The gap between filled and empty levels and defect formation energy of the 13 point defects in crystals that contain gallium in the following table are calculated values, obtained with r2SCAN as implemented in VASP.

| crystal | crystal structure | defect | gap between filled and empty levels (eV) | defect formation energy (eV) |
|---|---|---|---|---|
| ScGaN2 | Imma | N vacancy (next to 3 Ga and 3 Sc), cell of 31 atoms | 0.000 | 2.8 |
| Ga2In6As7P | Pm | As-on-In antisite (site 4 of 6), cell of 32 atoms | 0.211 | 2.1 |
| Ga3In2P3S3 | Pmm2 | Ga vacancy (next to 3 P and 1 S), cell of 32 atoms | 0.000 | 4.4 |
| AlGaIn2Sb4 | P-4m2 | Ga-on-In antisite, cell of 32 atoms | 0.375 | 0.1 |
| ZnGa2S4 | I-4 | S vacancy, cell of 34 atoms | 2.626 | 2.9 |
| Al3GaO6 | Cm | O vacancy (site 2 of 6), cell of 29 atoms | 3.560 | 6.5 |
| Ga3AlN4 | P3m1 | N vacancy (site 3 of 4), cell of 31 atoms | 0.000 | 4.1 |
| GaBAs2 | R3m | As-on-Ga antisite, cell of 28 atoms | 0.371 | 2.4 |
| GaAlAs2 | Cm | As vacancy (site 4 of 4), cell of 31 atoms | 0.000 | 4.4 |
| GaInAs2 | P-4m2 | In-on-Ga antisite, cell of 32 atoms | 0.348 | 0.1 |
| Al4Ga2Sb5As | P3m1 | Ga-on-Al antisite (site 3 of 4), cell of 36 atoms | 0.371 | 0.3 |
| YAlGa4N6 | Cm | Ga vacancy (site 2 of 2), cell of 35 atoms | 0.817 | 7.4 |
| ScAl2GaN4 | Pm | N interstitial, cell of 33 atoms | 0.868 | 3.0 |

No evident connection between the defect formation energy and the gap between filled and empty levels emerges from these data.

All defects considered here are neutral, with energies given for atoms exchanged with the pure elements.